The ionisation energy and minimum direct gap in the following table are calculated values. They were obtained with HSE06@PBE in GPAW for 8 films that contain aluminium. The structures used here come from an earlier relaxation with LDA, not with the method of the present calculations.

```
crystal          crystal structure    film  ionisation energy (eV)  minimum direct gap (eV)
TaAlO4(100)                  I-4m2   7.6 Å                   8.164                      5.3
Al3AsP2(100)                  Imm2   3.9 Å                   6.392                      3.2
AlInS3(10-10)             P6_3/mmc  10.2 Å                   6.371                      2.0
AlGa2P3(11-20)                P3m1   3.8 Å                   6.186                      2.9
Al3As2P(100)                 I-4m2   5.9 Å                   5.856                      1.2
GaAlAs2(010)                    Cm   7.9 Å                   5.723                      2.3
Al2In2As3P(010)                 Cm   8.2 Å                   5.602                      2.2
AlGa4As5(010)                   Cm   6.0 Å                   5.446                      1.3
```

Of all crystals in the table, TaAlO4(100) has the highest ionisation energy (8.164 eV), and AlGa4As5(010) has the lowest ionisation energy (5.446 eV). Crystals with a higher ionisation energy tend to have a larger minimum direct gap as well.

One exception is AlInS3(10-10), whose ionisation energy of 6.371 eV is higher than the 5.723 eV of GaAlAs2(010), whilst its minimum direct gap, 2.0 eV, is smaller than 2.3 eV. Averaged over the 5 crystals that contain arsenic, the ionisation energy comes to 5.804 eV. The other crystals average 6.907 eV.